# Crystals that contain germanium: calculated Debye temperature, minimum optical phonon frequency and Poisson's ratio

For 8 crystals that contain germanium, we calculated the Debye temperature, minimum optical phonon frequency and Poisson's ratio with Tersoff, using LAMMPS, and the results are collected in the table below. The mean atomic mass in the table is not a calculated result, but follows directly from the chemical formula.

```
crystal  structure  elastic Debye temperature (K)  mean atomic mass (u)  min. optical phonon at Γ (cm⁻¹)  Poisson's ratio
Si9Ge          R3m                            540                    33                            78.94            0.267
Si7Ge3        Imm2                            489                    41                           101.87            0.249
Si9Ge         Imm2                            540                    33                           113.86            0.267
Si13Ge          Cm                            549                    31                           122.52            0.269
Si9Ge           Cm                            540                    33                           145.29            0.267
Si5Ge3       P-43m                            474                    45                           178.43            0.242
Si7Ge        P-43m                            533                    34                           203.08            0.264
Si3Ge        P-4m2                            500                    39                           208.78            0.253
```

The Poisson's ratio ranges from 0.242 for Si5Ge3 up to 0.269 for Si13Ge.